**Calculated defect formation energy, outward shift of the neighbours and maximum shift of a host atom of point defects in crystals that contain barium**

Using PET-OMat-S in UPET 0.3.1, we calculate the defect formation energy, outward shift of the neighbours and maximum shift of a host atom for each of 12 point defects in crystals that contain barium. The table shows the values.

| crystal | crystal structure | defect | defect formation energy (eV) | mean outward shift of neighbours (Å) | max. shift of a host atom (Å) |
|---|---|---|---|---|---|
| Ba3CaCl4F4 | I4mm | Ba vacancy (site 1 of 2), cell of 23 atoms | 8.7 | 0.39 | 1.885 |
| BaTiO3 | Pmm2 | Ba vacancy, +1.5% biaxial strain in the (100) plane, cell of 29 atoms | 8.3 | 0.04 | 0.140 |
| Ba3Ca | P6_3/mmc | Ba vacancy, cell of 23 atoms | 0.8 | -0.03 | 0.218 |
| BaTi2As2O | P4/mmm | Ti-on-As antisite, cell of 24 atoms | 4.5 | -0.04 | 0.223 |
| BaSnO3 | cubic perovskite | Sn vacancy, cell of 34 atoms | 9.7 | 0.16 | 0.188 |
| Ba3Sr3GaBiO2 | P-4m2 | Ba vacancy (14-fold site), cell of 29 atoms | 0.4 | 0.05 | 0.528 |
| Ba2SrTi3O9 | Amm2 | Ti vacancy (site 1 of 2), cell of 29 atoms | 14.1 | 0.20 | 0.398 |
| Ba2HfTiO6 | Fm-3m | Hf-on-Ti antisite, cell of 40 atoms | -1.4 | 0.05 | 0.054 |
| Ba2ZrSnO6 | P4/mmm | Sn vacancy, cell of 39 atoms | 10.7 | 0.12 | 0.179 |
| BaSr2P2O8 | R-3m | P vacancy, cell of 25 atoms | 12.9 | -0.34 | 1.754 |
| Ba2Li2CS | P-6m2 | S vacancy, cell of 23 atoms | 4.5 | -0.04 | 0.078 |
| BaBr2 | Pnma | Ba vacancy, cell of 23 atoms | 0.4 | -0.08 | 1.839 |

In this table, defect formation energy and maximum shift of a host atom show no clear relation. The defects carry no charge, and the energies assume exchange of atoms with the pure elements.